Calculated values of mean nearest-neighbour distance and density of states near the Fermi level for 8 crystals of space group R-3m are given below. All runs used MS-B86bl in VASP.

```
crystal	mean nearest-neighbour distance (Å)	DOS within 0.2 eV of the Fermi level (states/eV per atom)
Ti2AlN	2.28	0.443
Nb2AlN	2.36	0.677
Hf2AlN	2.41	0.330
Zr2AlN	2.45	0.360
NiAu	2.66	0.779
AuPt	2.80	0.610
AgAu	2.89	0.272
GeBi2Te2Se2	2.92	0.415
```

The largest mean nearest-neighbour distance in the table was found for GeBi2Te2Se2, at 2.92 Å. The smallest mean nearest-neighbour distance was that of Ti2AlN, at 2.28 Å. Comparing the density of states near the Fermi level with the mean nearest-neighbour distance gave no clear pattern for this set. The mean nearest-neighbour distance did not follow a single direction down the group: Ti2AlN 2.28 Å, Zr2AlN 2.45 Å, Hf2AlN 2.41 Å.